The values in this table come from LDA calculations in Quantum ESPRESSO 7.5 and cover the ionisation energy, electron affinity and mean nearest-neighbour distance of 15 sheets that contain tellurium.

| crystal | form | ionisation energy (eV) | electron affinity (eV) | mean nearest-neighbour distance (Å) |
|---|---|---|---|---|
| Y2TeSe2 | single layer | 5.9 | 5.05 | 2.840 |
| MoTeSe | single layer | 5.2 | 4.04 | 2.564 |
| Sc2Te3 | 3 layers | 5.2 | 5.16 | 2.824 |
| Bi2Te3 | 2 layers | 5.2 | 4.71 | 3.066 |
| Sb2Te3 | single layer | 5.1 | 4.44 | 2.993 |
| MoTe2 | parallel, Te over Te | 5.1 | 4.03 | 2.699 |
| WTeSe | single layer | 5.0 | 3.80 | 2.590 |
| WMoTe4 | single layer | 5.0 | 3.82 | 2.700 |
| Sb2Te2Se | 2 layers | 5.0 | 4.64 | 2.927 |
| PtTe2 | single layer | 4.9 | 4.26 | 2.659 |
| GaGeTe | 2 layers | 4.8 | 4.22 | 2.483 |
| PbTe | single layer | 4.6 | 3.54 | 2.978 |
| Pb2TeSe | single layer | 4.5 | 3.86 | 2.920 |
| Ge2TeSe | single layer | 4.3 | 3.96 | 2.612 |
| GeTe | single layer | 4.3 | 3.60 | 2.694 |

Where the ionisation energy is higher, the electron affinity is mostly larger too. The tendency does not hold between MoTeSe and Sb2Te2Se: the ionisation energy is 5.2 eV for MoTeSe and 5.0 eV for Sb2Te2Se, but the electron affinity is 4.04 eV for MoTeSe and 4.64 eV for Sb2Te2Se, so MoTeSe has the smaller electron affinity. A further exception is MoTe2. Compared with PtTe2, it shows a higher ionisation energy (5.1 eV versus 4.9 eV) but an electron affinity that is smaller (4.03 eV versus 4.26 eV). The 3 crystals that contain germanium have a mean ionisation energy of 4.5 eV, the others a mean of 5.1 eV.